## Calculated mean nearest-neighbour distance and surface energy for films that contain potassium

Below are mean nearest-neighbour distance and surface energy for 8 films that contain potassium. All values come from PET-OMat-S calculations run in UPET 0.3.1.

```
crystal,crystal structure,film,mean nearest-neighbour distance (Å),surface energy (J/m²)
KMgNiIO6(11-20),P312,5.2 Å,2.0050,0.98
CsK3Cl4(11-20),R-3m,11.6 Å,3.1593,0.21
KLaAl8(010),C2/m,8.9 Å,2.8036,0.75
K2TaAgS4(010),Fddd,16.9 Å,2.5617,0.18
KFe2As2(101),I4/mmm,3.6 Å,2.5327,0.78
KMgBi(100),P4/nmm,4.9 Å,3.1216,0.31
KCl(110),CsCl type,13.6 Å,3.2907,0.18
Cs3K2Cl5(110),P4/mmm,5.7 Å,3.3239,0.13
```

Crystals with higher surface energies mostly have smaller mean nearest-neighbour distances. Compare KMgBi(100) and K2TaAgS4(010). With 0.31 J/m², the surface energy of KMgBi(100) is higher than the 0.18 J/m² of K2TaAgS4(010), yet its mean nearest-neighbour distance, 3.1216 Å, is larger than 2.5617 Å.